**A comparison of surface energy and mean nearest-neighbour distance in films that contain scandium**

For this report, 12 films that contain scandium were studied. Their surface energy and mean nearest-neighbour distance, as calculated with PET-MAD-S 1.6 in UPET, are shown in the table.

| crystal | crystal structure | film | surface energy (J/m²) | mean nearest-neighbour distance (Å) |
|---|---|---|---|---|
| ScSe(11-20) | NiAs type | 3.7 Å | 0.75 | 2.6599 |
| Mg3Sc(111) | Cu3Au type | 5.2 Å | 0.87 | 2.9875 |
| YSc2InN4(100) | I-4m2 | 4.6 Å | 1.09 | 2.1865 |
| ScP(11-20) | P6_3/mmc | 3.7 Å | 1.13 | 2.5454 |
| ScGa(110) | CsCl type | 14.2 Å | 1.17 | 2.8892 |
| Sc2InN3(010) | Immm | 9.2 Å | 1.21 | 2.2230 |
| Sc2O3(100) | C2/m | 4.3 Å | 1.45 | 2.0236 |
| Sc2Al(10-10) | P6_3/mmc | 12.7 Å | 1.58 | 2.8772 |
| ScGaN2(010) | Pmc2_1 | 11.8 Å | 1.85 | 1.9756 |
| Y2ScInN4(11-20) | R3m | 6.7 Å | 2.09 | 2.1632 |
| YScN2(010) | C2/m | 9.9 Å | 2.31 | 2.1517 |
| ScTaC2(11-20) | R-3m | 7.9 Å | 3.39 | 2.1612 |

The mean nearest-neighbour distance and the surface energy tend to move in opposite directions, so a larger mean nearest-neighbour distance usually comes with a lower surface energy. Sc2Al(10-10) departs from this tendency: its mean nearest-neighbour distance is larger than that of YSc2InN4(100) (2.8772 Å against 2.1865 Å), yet its surface energy is higher (1.58 J/m² against 1.09 J/m²). The same kind of deviation appears for Y2ScInN4(11-20) and Sc2O3(100). The mean nearest-neighbour distance of Y2ScInN4(11-20) is larger (2.1632 Å against 2.0236 Å), while its surface energy, 2.09 J/m², is higher than the value of 1.45 J/m² for Sc2O3(100).